Each of the 10 crystals of space group P3m1 that contain sulfur in the table was calculated with optB88-vdW using CP2K, and the columns give their formation energy and lattice parameter a.

| crystal | formation energy (eV/atom) | a (Å) |
|---|---|---|
| ZrHfTi2S8 | −1.69 | 3.5505 |
| BaHfS3 | −1.85 | 4.4873 |
| Zr2TeSeS2 | −1.52 | 3.7775 |
| Ge2SeS3 | −0.26 | 3.5196 |
| ZrSnSe2S2 | −0.99 | 3.7893 |
| BaZrS3 | −1.87 | 4.5300 |
| Pt4Se5S3 | −0.43 | 3.7134 |
| BaTiS3 | −1.60 | 4.3811 |
| GeSnSeS3 | −0.29 | 3.6572 |
| Hf2TeSe2S | −1.41 | 3.7776 |

As a rule, though not always, a crystal with a larger lattice parameter a has a lower formation energy. ZrSnSe2S2 and ZrHfTi2S8 show that the rule can fail. The lattice parameter a is larger for ZrSnSe2S2 (3.7893 Å) than for ZrHfTi2S8 (3.5505 Å), whereas the formation energy is higher for ZrSnSe2S2 (−0.99 eV/atom) than for ZrHfTi2S8 (−1.69 eV/atom). Although the lattice parameter a is almost equal for ZrHfTi2S8 (3.5505 Å) and Ge2SeS3 (3.5196 Å), the formation energy differs markedly, −1.69 eV/atom against −0.26 eV/atom.